Elastic constant C12, Debye temperature and density of crystals that contain arsenic

For 14 crystals that contain arsenic, the table gives the elastic constant C12, Debye temperature and density. These are calculated values, obtained with GFN1-xTB in tblite. We include the mean atomic mass for reference. It comes from the chemical formula, not from the calculations.

| crystal | C12 (GPa) | elastic Debye temperature (K) | mean atomic mass (u) | density (g/cm³) |
|---|---|---|---|---|
| BAs (rock salt) | 92 | 535.8 | 42.87 | 6.193 |
| Al5AsP4 (I-4) | 45 | 448.3 | 33.37 | 2.585 |
| Al4AsP3 (P-43m) | 54 | 437.0 | 34.47 | 2.671 |
| Al4AsP3 (R3m) | 46 | 435.3 | 34.47 | 2.661 |
| Al3AsP2 (P-3m1) | 58 | 432.6 | 36.30 | 3.548 |
| Al2AsP (P2_13) | 42 | 400.8 | 39.96 | 3.412 |
| Al2AsP (R3m) | 47 | 388.9 | 39.96 | 3.095 |
| Al6As3P2N (P31m) | 57 | 382.9 | 38.55 | 3.264 |
| Ga3AsP2 (P3m1) | 42 | 341.3 | 57.67 | 4.170 |
| Ga5As4P (I-4) | 38 | 291.4 | 67.93 | 4.761 |
| GaAs (Pa-3) | 31 | 286.9 | 72.32 | 5.436 |
| Ga7SbAs5P (R3m) | 43 | 266.8 | 72.53 | 4.915 |
| Ga4SbAs3 (P6_3mc) | 42 | 260.6 | 78.18 | 5.139 |
| In5As2P3 (I-4m2) | 39 | 220.6 | 81.69 | 5.001 |

The elastic constant C12 is highest for BAs, at 92 GPa, and lowest for GaAs, at 31 GPa. There is a tendency for the elastic constant C12 and the Debye temperature to rise together: crystals with a higher elastic constant C12 usually have a higher Debye temperature. One exception: Al6As3P2N has a higher elastic constant C12 than Al5AsP4 (57 GPa against 45 GPa), while its Debye temperature is lower (382.9 K against 448.3 K). Likewise, Ga4SbAs3 has a higher elastic constant C12 than Ga5As4P (42 GPa and 38 GPa), while its Debye temperature is lower: 260.6 K for Ga4SbAs3 and 291.4 K for Ga5As4P. If we take the 5 crystals that contain gallium, their elastic constant C12 averages 39 GPa. For the rest of the table the average is 53 GPa.